The table below lists the maximum shift of a host atom, defect formation energy and density of states near the Fermi level of 11 oxygen interstitials. I calculate all values with PBEsol in the unnamed code.

| crystal | crystal structure | defect | max. shift of a host atom (Å) | defect formation energy (eV) | DOS within 0.4 eV of the Fermi level (states/eV per atom) |
|---|---|---|---|---|---|
| MoN | P6_3/mmc | O interstitial, −0.8% biaxial strain in the (0001) plane, cell of 33 atoms | 0.504 | 3.08 | 0.396 |
| Pt6RhIr | P-6m2 | O interstitial, cell of 25 atoms | 0.374 | 1.86 | 1.390 |
| Rh | P6_3/mmc | O interstitial, cell of 37 atoms | 0.305 | 1.45 | 1.377 |
| Nb5CN4 | I4/m | O interstitial, cell of 31 atoms | 0.464 | 1.31 | 0.381 |
| MnPt7 | Fm-3m | O interstitial, cell of 33 atoms | 0.284 | 1.07 | 1.041 |
| NbV3O8 | Cmmm | O interstitial, cell of 25 atoms | 0.454 | 0.67 | 0.397 |
| Hf4TiN5 | I4/mmm | O interstitial, cell of 51 atoms | 0.460 | -0.25 | 0.303 |
| PtSi | Pnma | O interstitial, cell of 33 atoms | 0.756 | -0.34 | 0.214 |
| Ga2Ag9Sn | P-3m1 | O interstitial, cell of 37 atoms | 0.550 | -0.77 | 0.298 |
| La3Pd4 | R-3 | O interstitial, cell of 29 atoms | 0.225 | -3.55 | 0.538 |
| Ti | hcp | O interstitial, cell of 37 atoms | 0.040 | -5.91 | 1.143 |

Of all the crystals here, the O interstitial in Pt6RhIr comes out with the highest density of states near the Fermi level (1.390 states/eV per atom), while the O interstitial in PtSi has the lowest (0.214 states/eV per atom). I see a tendency for the density of states near the Fermi level to be lower in crystals whose maximum shift of a host atom is larger. Against this tendency, the O interstitial in Pt6RhIr has a larger maximum shift of a host atom than the O interstitial in La3Pd4 (0.374 Å against 0.225 Å) and yet a higher density of states near the Fermi level (1.390 states/eV per atom against 0.538 states/eV per atom). I find the same kind of exception when I compare the O interstitial in MoN with the O interstitial in Hf4TiN5. With 0.504 Å against 0.460 Å, the O interstitial in MoN has the larger maximum shift of a host atom, and still its density of states near the Fermi level is higher: 0.396 states/eV per atom, where the O interstitial in Hf4TiN5 gives 0.303 states/eV per atom. Of the crystals in the table, 3 contain nitrogen. Their mean density of states near the Fermi level is 0.360 states/eV per atom, against 0.800 states/eV per atom for the others.

All defects here are neutral. Their energies assume that atoms are exchanged with the pure elements.